The maximum atomic spin moment and change in volume per atom of point defects in crystals that contain germanium

For 9 point defects in crystals that contain germanium I calculated the maximum atomic spin moment and change in volume per atom with PBE, running the calculations in Quantum ESPRESSO 7.5. The results are in the table that follows.

| crystal | crystal structure | defect | max. spin moment of an atom (μB) | change in volume (%) |
|---|---|---|---|---|
| Ru4Si3Ge | R3 | Mn-doped, cell of 32 atoms | 1.1 | -0.7 |
| SiGeN2O | Cm | C-doped, cell of 30 atoms | 0.4 | 1.0 |
| TiGeO4 | Cmmm | V-doped, cell of 24 atoms | 0.7 | -1.0 |
| WSiGe | I4mm | Mn-doped, cell of 27 atoms | 1.4 | -0.9 |
| HfGeO4 | Cmmm | 25% N | 0.6 | 3.2 |
| Hf2SiGeO8 | I-4 | In-doped, cell of 24 atoms | 0.1 | 1.8 |
| Zr3GeO8 | I-42m | 8.33% V | 0.7 | -0.8 |
| Al4GeO8 | C2/m | 12.5% Zn | 0.2 | 2.0 |
| Ge3N4 | P6_3/m | C-doped, cell of 28 atoms | 0.4 | 1.2 |

A larger maximum atomic spin moment usually goes with a smaller change in volume per atom here. The tendency does not hold for HfGeO4 with 25% N and In-doped Hf2SiGeO8. The maximum atomic spin moment of HfGeO4 with 25% N is 0.6 μB and that of In-doped Hf2SiGeO8 is 0.1 μB, but the change in volume per atom of HfGeO4 with 25% N, 3.2 %, is larger than the 1.8 % of In-doped Hf2SiGeO8. I find the largest change in volume per atom for HfGeO4 with 25% N, 3.2 %, and the smallest for V-doped TiGeO4, -1.0 %.